**Point defects in crystals that contain selenium, with calculated maximum shift of a host atom and maximum gap near the Fermi level**

The maximum shift of a host atom and maximum gap near the Fermi level listed here for 19 point defects in crystals that contain selenium are calculated values. We obtained them with GFN1-xTB in tblite 0.8.0.

| crystal | crystal structure | defect | max. shift of a host atom (Å) | max. gap near the Fermi level (eV) |
|---|---|---|---|---|
| WMoSe4 | P-6m2 | Mo-on-W antisite, +3% biaxial strain in the (0001) plane, cell of 24 atoms | 0.033 | 0.944 |
| WMoSe2S2 | P3m1 | Mo-on-W antisite, cell of 24 atoms | 0.034 | 1.163 |
| W2Mo2SeS7 | Pm | W-on-Mo antisite (next to 5 S and 1 Se), cell of 24 atoms | 0.034 | 1.264 |
| WSeS | P-6m2 | S-on-Se antisite (site 1 of 2), cell of 36 atoms | 0.034 | 1.101 |
| WMo3Se8 | P-6m2 | W-on-Mo antisite (site 1 of 2), cell of 36 atoms | 0.039 | 0.961 |
| PtSeS | – | Pt-on-S antisite, sheet, cell of 36 atoms | 0.058 | 1.175 |
| W4Se7S | P3m1 | H interstitial, cell of 37 atoms | 0.075 | 0.544 |
| WSe2 | P6_3/mmc | Se vacancy, −4.5% biaxial strain in the (0001) plane, cell of 23 atoms | 0.094 | 0.245 |
| WMo2Se6 | – | Se-on-Mo antisite (site 1 of 2), sheet, cell of 27 atoms | 0.099 | 0.508 |
| W4Se5S3 | Cm | S-on-W antisite (site 4 of 4), cell of 24 atoms | 0.106 | 0.318 |
| W2Se3S | Pmn2_1 | Se vacancy (site 3 of 3), cell of 23 atoms | 0.135 | 0.270 |
| W4Se3S5 | P3m1 | Se vacancy (site 3 of 3), cell of 35 atoms | 0.155 | 0.795 |
| W4SeS7 | – | S vacancy (site 1 of 3), sheet, cell of 35 atoms | 0.158 | 1.400 |
| W2MoSe2S4 | Cm | Se vacancy (next to 1 Mo and 2 W), cell of 26 atoms | 0.178 | 0.933 |
| W3MoSe8 | P-6m2 | Se vacancy (site 2 of 4), cell of 35 atoms | 0.193 | 0.521 |
| ZrSe2 | Pca2_1 | Se vacancy (3-fold site), cell of 23 atoms | 0.288 | 0.552 |
| PtSe2 | – | Se vacancy, sheet, cell of 35 atoms | 0.301 | 0.665 |
| MoSeS | P6_3mc | S interstitial, cell of 25 atoms | 0.694 | 0.697 |
| W2SeS3 | P3m1 | F interstitial, cell of 25 atoms | 0.987 | 1.467 |

Sorting by maximum shift of a host atom does not put the crystals in any recognisable order of maximum gap near the Fermi level.